Here we compare 10 crystals that contain cobalt. For each one the table gives the maximum atomic spin moment and Fermi velocity. The values come from LDA calculations in VASP. Before these calculations we relax all structures with PBEsol.

| crystal | structure | max. spin moment of an atom (μB) | mean Fermi velocity (×10⁵ m/s) |
|---|---|---|---|
| FeCoNiPt | P2/m | 2.77 | 3.08 |
| MnAlCo2 | Heusler | 2.50 | 1.46 |
| CoPd | WC type | 1.83 | 3.26 |
| CoRh | WC type | 1.67 | 2.99 |
| CoRh | R-3m | 1.55 | 3.36 |
| Co2Rh | Immm | 1.42 | 2.52 |
| AlCoNiCu | I-4m2 | 0.49 | 1.78 |
| MnFe2Co | C2/m | 0.00 | 2.75 |
| AlCoCu | half-Heusler | 0.00 | 2.95 |
| AlCoPt | I4mm | 0.00 | 3.11 |

The maximum atomic spin moment neither rises nor falls in any clear way with the Fermi velocity here. The Fermi velocity of CoRh (WC type) is 2.99 ×10⁵ m/s. The Fermi velocity of AlCoCu is 2.95 ×10⁵ m/s, nearly the same. Yet the maximum atomic spin moment is 1.67 μB for CoRh (WC type) and 0.00 μB for AlCoCu.